**Calculated density and volume per atom of crystals that contain cobalt**

We report here the density and volume per atom of 9 crystals that contain cobalt, each calculated with SevenNet-0 in SevenNet 0.13.0.

| crystal | structure | density (g/cm³) | volume per atom (Å³) |
|---|---|---|---|
| Fe5Co3 | Cmmm | 8.3 | 11.352 |
| Fe3Co2Ni | P-3m1 | 8.2 | 11.594 |
| CoRuSi2 | P2_1 | 7.4 | 12.058 |
| Co5Mo3 | R32 | 9.5 | 12.697 |
| CoPd | Pmma | 10.2 | 13.463 |
| CoPt | R-3m | 15.4 | 13.718 |
| Al6CoCu4Ru | P2/m | 5.8 | 13.789 |
| CoAg2 | CdI2 type | 9.8 | 15.523 |
| CoTe2 | Pa-3 | 8.3 | 21.065 |

- The density ranges from 5.8 g/cm³ for Al6CoCu4Ru to 15.4 g/cm³ for CoPt.
- Comparing the density with the volume per atom across the table reveals no clear trend.
- Density is the mean atomic mass divided by the volume per atom. With the mass in u and the volume in Å³, multiplying by 1.6605 gives the density in g/cm³.
- Similar densities do not guarantee similar volumes per atom: Fe3Co2Ni and CoTe2 have densities of 8.2 g/cm³ and 8.3 g/cm³ but volumes per atom of 11.594 Å³ and 21.065 Å³.